## Minimum direct gap and electronic permittivity computed for crystals of space group Cmmm that contain oxygen

The table lists the minimum direct gap and electronic permittivity of 8 crystals of space group Cmmm that contain oxygen. All values were calculated with PBEsol in VASP.

| crystal | minimum direct gap (eV) | electronic relative permittivity |
|---|---|---|
| SiGe3O8 | 2.23 | 4.13 |
| Ca3CdO4 | 2.83 | 4.29 |
| HfSiGe2O8 | 2.26 | 4.38 |
| LaTaO4 | 2.73 | 5.06 |
| Ta2O5 | 2.73 | 5.51 |
| TiSnO4 | 1.68 | 5.80 |
| ZrTeO4 | 1.67 | 7.19 |
| GeTeO4 | 1.63 | 7.72 |

In most cases, a larger minimum direct gap goes with a lower electronic permittivity. LaTaO4 runs against this tendency when compared with SiGe3O8. Its minimum direct gap is larger, with 2.73 eV as opposed to 2.23 eV. Its electronic permittivity, however, is higher, with 5.06 as opposed to 4.13. Of the crystals listed, GeTeO4 has the highest electronic permittivity, at 7.72. The lowest electronic permittivity belongs to SiGe3O8, at 4.13.